Table of density, mean nearest-neighbour distance and minimum direct gap for crystals of three elements

Here we collect the density, mean nearest-neighbour distance and minimum direct gap of 9 crystals of three elements. The values come from calculations with r2SCAN, run in the unnamed code.

| crystal | density (g/cm³) | mean nearest-neighbour distance (Å) | minimum direct gap (eV) |
|---|---|---|---|
| ZrHf3O8 (I-42m) | 9.37 | 2.060 | 5.1 |
| ZnCO3 (R-3c) | 4.46 | 1.449 | 5.3 |
| CaTiF6 (Fm-3m) | 2.40 | 1.918 | 5.4 |
| ZrHf3O8 (P-42m) | 9.37 | 2.059 | 5.1 |
| Sc4GaN5 (Immm) | 4.82 | 2.202 | 1.2 |
| GaAlN2 (Cm) | 4.75 | 1.902 | 3.4 |
| Mg3HgO4 (P2/m) | 6.50 | 2.155 | 0.7 |
| Ce3HfO8 (P4/mmm) | 7.91 | 2.299 | 2.2 |
| RbTaO3 (cubic perovskite) | 7.96 | 2.183 | 3.0 |

The mean nearest-neighbour distance is largest for Ce3HfO8, at 2.299 Å. It is smallest for ZnCO3, at 1.449 Å. The minimum direct gap and the mean nearest-neighbour distance tend to move in opposite directions. A larger minimum direct gap usually goes with a smaller mean nearest-neighbour distance. Ce3HfO8 and Mg3HgO4 go against this trend. Ce3HfO8 has the larger minimum direct gap of the two, 2.2 eV against 0.7 eV. Yet its mean nearest-neighbour distance is larger: 2.299 Å against 2.155 Å.